## Computed ionisation energy, minimum direct gap, surface energy and electron affinity of selected films with (001) faces

The following values of the ionisation energy, minimum direct gap, surface energy and electron affinity refer to 14 films with (001) faces and were obtained from r2SCAN calculations performed with GPAW 26.7.0.

| crystal | crystal structure | film | ionisation energy (eV) | minimum direct gap (eV) | surface energy (J/m²) | electron affinity (eV) |
|---|---|---|---|---|---|---|
| InCl(001) | Cmcm | 20.3 Å | 5.0 | 1.803 | 0.1 | 3.254 |
| AgCl(001) | rock salt | 5.4 Å | 6.0 | 2.743 | 0.2 | 4.145 |
| PbSe(001) | rock salt | 15.4 Å | 4.6 | 0.989 | 0.2 | 3.609 |
| SnSe(001) | rock salt | 9.0 Å | 4.2 | 0.457 | 0.3 | 3.744 |
| CaI2(001) | Pnnm | 13.7 Å | 6.4 | 4.155 | 0.3 | 2.241 |
| Pb3Se2S(001) | Immm | 12.8 Å | 4.8 | 1.203 | 0.3 | 3.651 |
| BaSe(001) | rock salt | 13.3 Å | 4.4 | 2.305 | 0.3 | 2.105 |
| SrWO4(001) | I4_1/a | 5.9 Å | 7.4 | 4.933 | 0.5 | 2.445 |
| TiO2(001) | Pbcn | 7.3 Å | 7.0 | 2.518 | 1.4 | 4.443 |
| AlN(001) | rock salt | 4.0 Å | 5.1 | 3.537 | 1.5 | 1.589 |
| Al4GeO8(001) | C2/m | 22.7 Å | 6.9 | 2.826 | 1.7 | 4.048 |
| GeO2(001) | P4_12_12 | 7.2 Å | 8.3 | 2.821 | 1.7 | 5.523 |
| HfO2(001) | Pbca | 5.0 Å | 7.6 | 3.806 | 1.8 | 3.880 |
| SiO2(001) | rutile | 9.4 Å | 7.0 | 3.434 | 2.9 | 3.597 |

At the upper end of the surface energy values stands SiO2(001), with 2.9 J/m². At the lower end stands InCl(001), with 0.1 J/m². Taken as a whole, the data suggest that a higher surface energy is usually accompanied by a higher ionisation energy. An exception is SnSe(001) compared with InCl(001): its surface energy is higher, 0.3 J/m² against 0.1 J/m², yet its ionisation energy, 4.2 eV, is lower than the 5.0 eV of InCl(001). For the subset of 6 crystals that contain oxygen, the average surface energy amounts to 1.7 J/m², whereas the other crystals give an average of 0.4 J/m².